# Mean nearest-neighbour distance and band gap of single layers

Calculations with LDA in SIESTA gave the mean nearest-neighbour distance and band gap of the 12 single layers listed here.

```json
[
  {"crystal": "BiTeCl", "mean nearest-neighbour distance (Å)": 2.9438, "band gap (eV)": 1.859},
  {"crystal": "CuCl", "mean nearest-neighbour distance (Å)": 2.3071, "band gap (eV)": 1.757},
  {"crystal": "GaIn3Te2Se2", "mean nearest-neighbour distance (Å)": 2.6269, "band gap (eV)": 1.330},
  {"crystal": "VReSe2S2", "mean nearest-neighbour distance (Å)": 2.3720, "band gap (eV)": 1.188},
  {"crystal": "ScGaS3", "mean nearest-neighbour distance (Å)": 2.3315, "band gap (eV)": 0.981},
  {"crystal": "Ga3Tl3Te2Se4", "mean nearest-neighbour distance (Å)": 2.5517, "band gap (eV)": 0.951},
  {"crystal": "BiSbTeSe2", "mean nearest-neighbour distance (Å)": 2.8993, "band gap (eV)": 0.872},
  {"crystal": "WMoTe3Se", "mean nearest-neighbour distance (Å)": 2.6799, "band gap (eV)": 0.000},
  {"crystal": "NbPtTe2Se2", "mean nearest-neighbour distance (Å)": 2.5943, "band gap (eV)": 0.000},
  {"crystal": "NbWTe4", "mean nearest-neighbour distance (Å)": 2.7694, "band gap (eV)": 0.000},
  {"crystal": "HfTaSe4", "mean nearest-neighbour distance (Å)": 2.5966, "band gap (eV)": 0.000},
  {"crystal": "Nb2Pt2Te4SeS3", "mean nearest-neighbour distance (Å)": 2.5191, "band gap (eV)": 0.000}
]
```

Of all entries, the mean nearest-neighbour distance of BiTeCl was largest (2.9438 Å), and that of CuCl was smallest (2.3071 Å). No clear relation between band gap and mean nearest-neighbour distance was seen in this table.